Point defects in crystals that contain carbon: maximum gap near the Fermi level and defect formation energy

We calculated the maximum gap near the Fermi level and defect formation energy of 7 point defects in crystals that contain carbon. The method was PBEsol, and the program was VASP 6.6.1.

```
crystal  crystal structure                                                                               defect  max. gap near the Fermi level (eV)  defect formation energy (eV)
CsBC7                 Amm2                                                          B vacancy, cell of 35 atoms                               0.507                          6.84
SiC                 Cmc2_1  Si vacancy (site 1 of 2), +2% biaxial strain in the (11-20) plane, cell of 31 atoms                               0.368                          6.54
Si3PbC4               Pmm2                                                    Cu interstitial, cell of 33 atoms                               0.904                          4.21
Ag2CO3              P2_1/m                                            O vacancy (3-fold site), cell of 35 atoms                               0.878                          3.83
Si4SnC5              I-4m2                                     Si-on-C antisite (site 2 of 3), cell of 50 atoms                               0.852                          3.08
MgCN2                 R-3m                                                     O interstitial, cell of 33 atoms                               2.871                          0.98
TiSiC2                 R3m                                                     O interstitial, cell of 29 atoms                               1.090                         -1.49
```

Crystals with a larger maximum gap near the Fermi level mostly have a lower defect formation energy. There are exceptions. Compare the Cu interstitial in Si3PbC4 and the Si-on-C antisite in Si4SnC5: maximum gap near the Fermi level 0.904 eV and 0.852 eV, defect formation energy 4.21 eV and 3.08 eV. Here the crystal with the larger maximum gap near the Fermi level has the higher defect formation energy, against the trend. The defect formation energy ranges from -1.49 eV for the O interstitial in TiSiC2 to 6.84 eV for the B vacancy in CsBC7.

We treat the defects as neutral. Atoms are exchanged with the pure elements in the energies given.